## Table of density, mean nearest-neighbour distance and minimum direct gap for crystals that contain nitrogen

The following table reports calculated density, mean nearest-neighbour distance and minimum direct gap for 12 crystals that contain nitrogen. The calculations were made with PBE+D3(BJ), and CP2K 2026.2 was used throughout.

\begin{tabular}{lrrrr}
\hline
crystal & structure & density (g/cm³) & mean nearest-neighbour distance (Å) & minimum direct gap (eV) \\
\hline
BN & wurtzite & 3.496 & 1.5607 & 8.3 \\
NaNO2 & Imm2 & 2.142 & 1.5752 & 2.6 \\
Al3As2N & I-4m2 & 3.827 & 2.2127 & 0.3 \\
MgGeN2 & Pna2\_1 & 4.308 & 1.9278 & 2.7 \\
GaB5Sb3N3 & C2 & 3.997 & 1.7044 & 0.8 \\
Al2GaN3 & I-4m2 & 4.238 & 1.9041 & 3.2 \\
GeSn5N8 & Pm & 5.776 & 1.9981 & 0.2 \\
ZnPbNCl & P3m1 & 5.796 & 2.1340 & 1.8 \\
AlBPN & R3m & 3.020 & 1.7673 & 1.8 \\
Ge2N2O & Cmc2\_1 & 4.535 & 1.8063 & 2.9 \\
CsLaNF & R3m & 5.588 & 2.6642 & 1.7 \\
Li2HN & R3m & 1.502 & 1.4470 & 2.9 \\
\hline
\end{tabular}

The values of mean nearest-neighbour distance lie between 1.4470 Å, found for Li2HN, and 2.6642 Å, found for CsLaNF. As a rule, the mean nearest-neighbour distance and the density rise together in this table, although individual crystals may depart from this.

Compare Al3As2N and Ge2N2O: the mean nearest-neighbour distance is larger for Al3As2N (2.2127 Å against 1.8063 Å), whereas the density of Al3As2N is lower (3.827 g/cm³ against 4.535 g/cm³). This does not follow the tendency. A further exception is found in CsLaNF and ZnPbNCl: CsLaNF has the larger mean nearest-neighbour distance (2.6642 Å against 2.1340 Å), yet its density (5.588 g/cm³) is lower than that of ZnPbNCl (5.796 g/cm³).